### Results for crystals of space group I-43d: maximum atomic spin moment, formation energy and lattice parameter a

Calculations with PBE+U in VASP 6.6.1 provide the maximum atomic spin moment, formation energy and lattice parameter a of 15 crystals of space group I-43d, which are set out in the table below. It should be kept in mind that the mean atomic mass is determined by the formula and is not an outcome of the calculations.

```
crystal    mean atomic mass (u)  max. spin moment of an atom (μB)  formation energy (eV/atom)   a (Å)
Eu3Co3Sb4                 112.0                              6.70                       -0.34   9.799
Eu3Rh3Sb4                 125.2                              6.71                       -0.63  10.014
Eu3Pd3Bi4                 161.1                              6.73                       -0.63  10.363
Gd3Fe3Pb4                 146.8                              7.00                        0.04   9.934
Eu3Ir3Sb4                 152.0                              6.70                       -0.51  10.010
Eu3Zn3Sb4                 113.9                              6.74                       -0.64  10.194
Eu3Ga3Sn4                 114.0                              6.74                       -0.47  10.292
Gd3Cu3Bi4                 149.8                              6.93                       -0.52   9.914
Gd3Cu3Sb4                 114.9                              6.92                       -0.72   9.671
Eu3Ni3Sb4                 111.9                              6.70                       -0.53   9.790
Eu3Mg3Sb4                 101.6                              6.76                       -0.62  10.610
Gd3Au3As4                 136.2                              6.90                       -0.82   9.627
Eu3Cu3Sb4                 113.4                              6.71                       -0.55   9.973
Eu3Cu3Bi4                 148.2                              6.73                       -0.42  10.237
Eu3In3Bi4                 163.6                              6.77                       -0.42  11.087
```

The largest lattice parameter a in the table is found for Eu3In3Bi4, namely 11.087 Å, and the smallest for Gd3Au3As4, namely 9.627 Å. In this table, the mean atomic mass and the lattice parameter a do not appear to be related in any clear way. Averaging the lattice parameter a separately gives 9.787 Å for the 4 crystals that contain gadolinium and 10.215 Å for the rest of the table. Along Eu3Co3Sb4 9.799 Å, Eu3Rh3Sb4 10.014 Å, Eu3Ir3Sb4 10.010 Å, where the changing element moves down its group, the lattice parameter a goes up at some steps and down at others.